**Results for films that contain cadmium: ionisation energy, electron affinity and band gap**

Here you will find 11 films that contain cadmium together with their ionisation energy, electron affinity and band gap. Every value comes from a PBE+D3(BJ) calculation run in Quantum ESPRESSO 7.5. The structures used here were relaxed beforehand with PBEsol.

```
crystal            crystal structure    film  ionisation energy (eV)  electron affinity (eV)  band gap (eV)
CdS(11-20)                  wurtzite  10.3 Å                     6.0                    4.26          1.782
Cd2SeS(11-20)                   P3m1   8.4 Å                     5.9                    4.19          1.751
MgCd2Se3(100)                  I-4m2  10.7 Å                     5.8                    4.14          1.649
Cd2HgSeS2(11-20)                P3m1   8.4 Å                     5.7                    4.45          1.224
CdSe(110)                zinc blende  12.9 Å                     5.6                    4.46          1.177
Cd2HgSe2S(100)                  Imm2   8.5 Å                     5.6                    4.51          1.093
Be2CdHgS4(11-20)                P3m1   9.3 Å                     5.6                    3.97          1.625
CdTe(110)                zinc blende  11.4 Å                     5.2                    3.82          1.363
CdPbSe2(100)                  Pmn2_1   8.1 Å                     5.2                    3.93          1.249
ZnCdHgTe3(11-20)                P3m1   9.0 Å                     5.1                    3.87          1.200
CdHg4Te4Se(11-20)                R3m   9.1 Å                     5.0                    4.25          0.725
```

Among the crystals in the table, CdS(11-20) has the largest band gap at 1.782 eV, and CdHg4Te4Se(11-20) has the smallest at 0.725 eV. Looking at ionisation energy and band gap side by side, most crystals with a higher ionisation energy also show a larger band gap.

An example that goes the other way: the ionisation energy of CdSe(110) (5.6 eV) is higher than that of CdTe(110) (5.2 eV), and still CdSe(110) has a smaller band gap, 1.177 eV compared with 1.363 eV. A further case is Cd2HgSe2S(100) compared with CdPbSe2(100). Here Cd2HgSe2S(100) has the higher ionisation energy, 5.6 eV against 5.2 eV, and still its band gap (1.093 eV) is smaller than that of CdPbSe2(100) (1.249 eV). Of the crystals in the table, 3 contain tellurium. Their mean band gap is 1.096 eV, while the rest average 1.444 eV.